We report the volume per atom, net spin moment per atom and formation energy of 12 crystals of three elements. Every value results from a calculation with PBE+U in VASP.

| crystal | structure | volume per atom (Å³) | net moment per atom (μB) | formation energy (eV/atom) |
|---|---|---|---|---|
| MnP2O7 | P2_1 | 12.48 | 0.300 | -2.388 |
| Li3Gd2Os | P6_3/mmc | 19.90 | 2.446 | 0.042 |
| CsV4O8 | Cm | 12.30 | 0.385 | -2.461 |
| Fe5AgF12 | Cmmm | 13.27 | 0.277 | -2.421 |
| SrEu4Se5 | C2/m | 30.58 | 2.800 | -2.278 |
| Gd2CoGe2 | C2/m | 20.53 | 2.871 | -0.703 |
| CoPb2F6 | Cmce | 16.44 | 0.333 | -2.543 |
| Ni3AsF12 | Im-3m | 14.41 | 0.312 | -2.195 |
| Ni3P2O8 | P2_1/c | 11.01 | 0.000 | -2.131 |
| Gd2AlRu2 | Cmce | 20.71 | 2.835 | -0.404 |
| MnCu3F6 | R-3 | 13.10 | 0.100 | -1.890 |
| MnCr5O12 | C2 | 13.50 | 0.722 | -1.865 |

- The net spin moment per atom and the volume per atom follow a common trend: where the net spin moment per atom is larger, the volume per atom is usually larger too.
- One exception is CsV4O8: its net spin moment per atom is larger than that of Fe5AgF12 (0.385 μB against 0.277 μB), yet its volume per atom is smaller (12.30 Å³ against 13.27 Å³).
- We find a further counterexample in Gd2CoGe2 and SrEu4Se5. With 2.871 μB, Gd2CoGe2 has the larger net spin moment per atom, while SrEu4Se5 reaches 2.800 μB. The volume per atom of Gd2CoGe2, however, is smaller, at 20.53 Å³ compared with 30.58 Å³ for SrEu4Se5.
- Although the net spin moment per atom of SrEu4Se5 (2.800 μB) is close to that of Gd2AlRu2 (2.835 μB), their volume per atom differs clearly, at 30.58 Å³ and 20.71 Å³.